Listed below are the work function and energy above the bulk of 20 single layers. All values were calculated with PBE+D3(BJ) in VASP 6.6.1.

| crystal | work function (eV) | energy above the bulk (J/m²) |
|---|---|---|
| Mn2FeO6 | 7.25 | 0.24 |
| AgF2 | 7.20 | 0.55 |
| Ta4MoS10 | 5.83 | 0.55 |
| NbW2S6 | 5.74 | 0.60 |
| MnS2 | 5.66 | 0.45 |
| ZrTaSnS6 | 5.54 | 0.41 |
| Ta2NiS5 | 5.47 | 0.47 |
| NbWSe3S | 5.46 | 0.61 |
| Hf2VSe6 | 5.43 | 0.49 |
| ZrHfNbS6 | 5.41 | 0.47 |
| HfNbS4 | 5.35 | 0.50 |
| TiIN | 5.27 | 0.32 |
| Zr2HfSnTe8 | 5.08 | 0.48 |
| ZrHfTaSe6 | 4.99 | 0.50 |
| Hf2Te2SeS | 4.82 | 0.43 |
| Ta3VSe8 | 4.80 | 0.54 |
| HfTeSe | 4.76 | 0.45 |
| YScCl2 | 4.53 | 0.25 |
| Nb3Br8 | 4.37 | 0.35 |
| WAsBr | 4.35 | 0.82 |

No clear relation between work function and energy above the bulk appears in these data. Nearly equal work function does not imply similar energy above the bulk: Nb3Br8 and WAsBr have 4.37 eV and 4.35 eV, but 0.35 J/m² and 0.82 J/m². The mean energy above the bulk is 0.68 J/m² for the 3 crystals that contain tungsten and 0.44 J/m² for the others.